**Table of change in volume per atom and distance to the site's neighbours for point defects in crystals that contain gallium**

This table gives the change in volume per atom and distance to the site's neighbours of 11 point defects in crystals that contain gallium. All values were calculated with PBEsol using GPAW.

```
crystal      crystal structure                                             defect  change in volume (%)  mean distance to neighbours (Å)
SrGaGeH                   P3m1                         La-doped, cell of 36 atoms                -1.065                           2.3963
Al3Ga2SbAs4                R3m                         Zn-doped, cell of 30 atoms                -0.581                           2.4842
Ga2InSb2As                P3m1                         Sn-doped, cell of 24 atoms                -0.382                           2.7020
GaInSbAs                  Pmm2  12.5% Cd, −1.5% biaxial strain in the (001) plane                 0.572                           2.6743
GaAlAs2                   P3m1                         Cd-doped, cell of 36 atoms                 0.830                           2.5883
AlGa2Sb2As              Cmc2_1                                           12.5% Te                 0.931                           2.7304
MgGaNi2                Heusler                         In-doped, cell of 32 atoms                 1.037                           2.5512
GaCdPd10As2               Pmmm                                             10% Ag                 1.217                           2.6213
Ga4B2Sb3As3               P3m1                                           8.33% Sn                 1.445                           2.6864
Nb4GaSe8                 F-43m                                           12.5% Te                 1.798                           2.7032
GaIn4As5                   R3m                         Te-doped, cell of 40 atoms                 1.816                           2.8014
```

The distance to the site's neighbours ranges from 2.3963 Å for La-doped SrGaGeH to 2.8014 Å for Te-doped GaIn4As5. The change in volume per atom and the distance to the site's neighbours mostly rise together in this table: a larger change in volume per atom usually goes with a larger distance to the site's neighbours. The tendency does not hold for In-doped MgGaNi2 and Sn-doped Ga2InSb2As. The change in volume per atom of In-doped MgGaNi2 is larger (1.037 %, against -0.382 % for Sn-doped Ga2InSb2As). Its distance to the site's neighbours is smaller (2.5512 Å, against 2.7020 Å). I also find the tendency broken for Ga4B2Sb3As3 with 8.33% Sn and AlGa2Sb2As with 12.5% Te. Here Ga4B2Sb3As3 with 8.33% Sn has a change in volume per atom of 1.445 % and AlGa2Sb2As with 12.5% Te one of 0.931 %, so the change in volume per atom of Ga4B2Sb3As3 with 8.33% Sn is larger, but the distance to the site's neighbours of Ga4B2Sb3As3 with 8.33% Sn is smaller, at 2.6864 Å against 2.7304 Å. Separating the 3 crystals that contain indium from the rest gives mean distances to the site's neighbours of 2.7259 Å and 2.5952 Å, respectively.